Please find below the volume per atom, density of states near the Fermi level and density of 11 crystals of space group C2/m, which I calculated with PBEsol in VASP 6.6.1. The mean atomic mass follows from the formula alone and was not calculated.

| crystal | volume per atom (Å³) | mean atomic mass (u) | DOS within 0.2 eV of the Fermi level (states/eV per atom) | density (g/cm³) |
|---|---|---|---|---|
| Pd2RhIr | 14.097 | 127.0 | 1.467 | 14.959 |
| TiMo | 15.721 | 71.9 | 1.166 | 7.595 |
| V2TeSe | 18.037 | 77.1 | 1.064 | 7.099 |
| Fe3Se4 | 15.257 | 69.1 | 0.905 | 7.516 |
| TaPt2Te6 | 25.759 | 148.5 | 0.508 | 9.575 |
| Ni3Bi4 | 20.405 | 144.6 | 0.465 | 11.765 |
| Al4Ir3 | 16.756 | 97.8 | 0.436 | 9.692 |
| TiNbN2 | 9.912 | 42.2 | 0.414 | 7.069 |
| Ti4NbN5 | 9.554 | 35.4 | 0.413 | 6.160 |
| Ta2NbW2C5 | 10.684 | 88.3 | 0.394 | 13.716 |
| Cd2Au3 | 17.925 | 163.1 | 0.268 | 15.114 |

Crystals with a higher density tend, on the whole, to have a higher mean atomic mass as well. An exception can be seen in Ta2NbW2C5, whose density (13.716 g/cm³) is higher than that of TaPt2Te6 (9.575 g/cm³), while its mean atomic mass (88.3 u) is lower than that of TaPt2Te6 (148.5 u). TaPt2Te6 is less dense than Ta2NbW2C5 even though its atoms are heavier. The reason is that they take up more room, with a volume per atom of 25.759 Å³ against 10.684 Å³. In the table, Cd2Au3 has the highest density and Ti4NbN5 the lowest density, with values of 15.114 g/cm³ and 6.160 g/cm³ respectively. Taking separately the 3 crystals that contain titanium, I find a mean density of 6.941 g/cm³, compared with 11.180 g/cm³ for the other crystals.